**Crystals that contain zirconium: densities of states near the Fermi level**

Logged here are 10 crystals that contain zirconium with their densities of states near the Fermi level, computed at the r2SCAN level using VASP. The crystal structures had been relaxed beforehand with PBEsol. The column of mean atomic mass comes from the chemical formula, not from the calculations.

```
crystal     structure  mean atomic mass (u)  DOS within 0.2 eV of the Fermi level (states/eV per atom)
ZrHfAlCu        F-43m                  90.1                                                       1.58
ZrNb2          I4/mmm                  92.3                                                       1.38
ZrCu        CsCl type                  77.4                                                       1.36
ZrTi3        P6_3/mmc                  58.7                                                       0.98
ZrNi4Pd         F-43m                  72.1                                                       0.94
ZrSiSnC        Pmn2_1                  62.5                                                       0.49
Zr2HfTiN2        Amm2                  72.8                                                       0.45
Zr2AlN       P6_3/mmc                  55.9                                                       0.37
Zr2HfTi2N5       R-3m                  52.7                                                       0.36
ZrHfVN3          I4mm                  60.4                                                       0.33
```

- Taken across the table, the crystals with the higher mean atomic mass mostly show the higher density of states near the Fermi level too.
- Zr2HfTiN2 goes against this: its mean atomic mass is higher than that of ZrTi3 (72.8 u against 58.7 u), yet its density of states near the Fermi level is lower (0.45 states/eV per atom against 0.98 states/eV per atom).
- ZrHfVN3 and Zr2AlN also break the pattern. Although ZrHfVN3 has a higher mean atomic mass than Zr2AlN (60.4 u and 55.9 u respectively), its density of states near the Fermi level is lower: 0.33 states/eV per atom, compared with 0.37 states/eV per atom.
- The highest density of states near the Fermi level in the table belongs to ZrHfAlCu (1.58 states/eV per atom), and the lowest to ZrHfVN3 (0.33 states/eV per atom).